For 11 crystals of space group P4_2/mnm I calculated the bulk modulus and Debye temperature with MACE-MPA-0, using MACE 0.3.16, and the following table sets out the results.

| crystal | bulk modulus (GPa) | elastic Debye temperature (K) |
|---|---|---|
| NbO2 | 230.0 | 521.0 |
| HfO2 | 210.9 | 478.1 |
| Al2TeO6 | 205.4 | 731.9 |
| NbNi4P2 | 199.9 | 461.1 |
| Be3B2O6 | 194.0 | 1021.0 |
| Ti2Sn3O10 | 177.2 | 574.0 |
| SnO2 | 173.6 | 509.6 |
| ZnO | 113.8 | 347.5 |
| CdBi2O6 | 106.4 | 323.9 |
| MgCu4P2 | 103.9 | 332.9 |
| CaBi2O6 | 95.3 | 340.5 |

If I compare two crystals from the table, the one with the higher bulk modulus more often than not has the higher Debye temperature. Not every pair fits. For NbO2 and Be3B2O6 the bulk modulus is 230.0 GPa and 194.0 GPa, the Debye temperature 521.0 K and 1021.0 K, so NbO2 has the lower Debye temperature in spite of its higher bulk modulus. At one end of the range in bulk modulus stands NbO2 with 230.0 GPa, at the other CaBi2O6 with 95.3 GPa.